This table holds 10 crystals of three elements. The mean nearest-neighbour distance, effective electron mass and effective hole mass shown for each were calculated with optB88-vdW in CP2K 2026.2.

```
crystal   structure  mean nearest-neighbour distance (Å)  electron mass (mₑ)  hole mass (mₑ)
GaInS2        P-6m2                                2.469                 0.1             0.3
Sc5In2N7       C2/m                                2.241                 0.4             0.5
LiGaS2        I-42d                                2.342                 0.3             0.6
YPS4            I-4                                2.180                 1.5             0.7
LiTaSe2    P6_3/mmc                                2.647                 0.5             0.8
InPS4           I-4                                2.143                 0.3             0.8
CdH2O2        P-3m1                                1.252                 0.3             1.2
MgCN2          R-3m                                1.484                 0.9             1.3
CdGe2Br6      P-3m1                                2.852                 0.3             1.7
CdGe2Cl6      P-3m1                                2.706                 0.5             2.3
```

No crystal in the table has a mean nearest-neighbour distance above that of CdGe2Br6 (2.852 Å) or below that of CdH2O2 (1.252 Å). I find no clear connection between effective hole mass and mean nearest-neighbour distance among these crystals.